Calculated band gap and minimum optical phonon frequency for crystals that contain oxygen

The table lists band gap and minimum optical phonon frequency for 10 crystals that contain oxygen, calculated with PBEsol in VASP.

```json
[
  {"crystal": "FePbO2", "structure": "P4/mmm", "band gap (eV)": 0.000, "min. optical phonon at Γ (cm⁻¹)": -256},
  {"crystal": "Sr3ZrTi2O9", "structure": "P4/mmm", "band gap (eV)": 1.771, "min. optical phonon at Γ (cm⁻¹)": -187},
  {"crystal": "HfGeO4", "structure": "P312", "band gap (eV)": 4.480, "min. optical phonon at Γ (cm⁻¹)": -80},
  {"crystal": "ZnHgO2", "structure": "P-4m2", "band gap (eV)": 0.000, "min. optical phonon at Γ (cm⁻¹)": 23},
  {"crystal": "TaNbAg2O6", "structure": "Amm2", "band gap (eV)": 1.329, "min. optical phonon at Γ (cm⁻¹)": 38},
  {"crystal": "CuO", "structure": "P4_2/mnm", "band gap (eV)": 0.000, "min. optical phonon at Γ (cm⁻¹)": 41},
  {"crystal": "Ba2LaVO6", "structure": "C2/m", "band gap (eV)": 1.561, "min. optical phonon at Γ (cm⁻¹)": 42},
  {"crystal": "ScBiTeO2", "structure": "I4mm", "band gap (eV)": 0.628, "min. optical phonon at Γ (cm⁻¹)": 57},
  {"crystal": "BeSeO4", "structure": "I-4", "band gap (eV)": 4.116, "min. optical phonon at Γ (cm⁻¹)": 167},
  {"crystal": "LiOsO3", "structure": "R3c", "band gap (eV)": 0.000, "min. optical phonon at Γ (cm⁻¹)": 173}
]
```

The band gap and the minimum optical phonon frequency vary largely independently of one another across the table.

A negative entry in the phonon frequency table marks an imaginary mode. Where such a mode appears, the structure is not stable in this form.